**Bulk modulus and band gap of crystals with the antifluorite structure**

The table below lists the bulk modulus and band gap of 6 crystals with the antifluorite structure, as calculated with Hartree–Fock in the unnamed plane-wave code. No calculation is needed for the mean atomic mass, since it follows from the formula alone.

```
crystal  bulk modulus (GPa)  band gap (eV)  mean atomic mass (u)
K2Te                   12.0           7.58                    69
K2S                    17.7           8.61                    37
K2O                    32.3           9.92                    31
Li2Te                  24.0           8.35                    47
Li2O                   95.1          15.07                    10
Li2S                   40.0          10.45                    15
```

Of the crystals in the table, Li2O has the largest band gap, at 15.07 eV, and K2Te the smallest band gap, at 7.58 eV. Sorting the crystals by mean atomic mass gives exactly the reverse of the order obtained by sorting them by band gap, with no exception. If the crystals that contain potassium are taken separately, their 3 values of band gap average 8.70 eV, whereas the others average 11.29 eV.